Here are calculated density of states near the Fermi level, mean nearest-neighbour distance and density for 9 crystals of space group I4/m. The calculations were done with r2SCAN in the unnamed plane-wave code.

| crystal | DOS within 0.2 eV of the Fermi level (states/eV per atom) | mean nearest-neighbour distance (Å) | density (g/cm³) |
|---|---|---|---|
| Ag4TeSe5 | 0.485 | 2.7433 | 7.25 |
| Sr2TiNbO6 | 0.219 | 2.1212 | 5.47 |
| TiRuPb2O6 | 0.242 | 2.1086 | 8.94 |
| Cu4Pd | 0.303 | 2.5299 | 9.81 |
| Al4Ag | 0.327 | 2.8230 | 4.38 |
| Ta4W | 0.998 | 2.7821 | 17.14 |
| BaPt4Si4 | 0.237 | 2.4959 | 10.28 |
| Hf5Se4 | 0.429 | 2.7545 | 10.52 |
| Ta4N5 | 0.162 | 2.1043 | 13.12 |

Of all entries, Al4Ag has the largest mean nearest-neighbour distance, at 2.8230 Å, and Ta4N5 has the smallest, at 2.1043 Å. Crystals with a higher density of states near the Fermi level mostly have a larger mean nearest-neighbour distance as well, though not in every case. Ag4TeSe5 does not fit the trend. Compared with Al4Ag, its density of states near the Fermi level is higher (0.485 states/eV per atom against 0.327 states/eV per atom), while its mean nearest-neighbour distance is smaller (2.7433 Å against 2.8230 Å).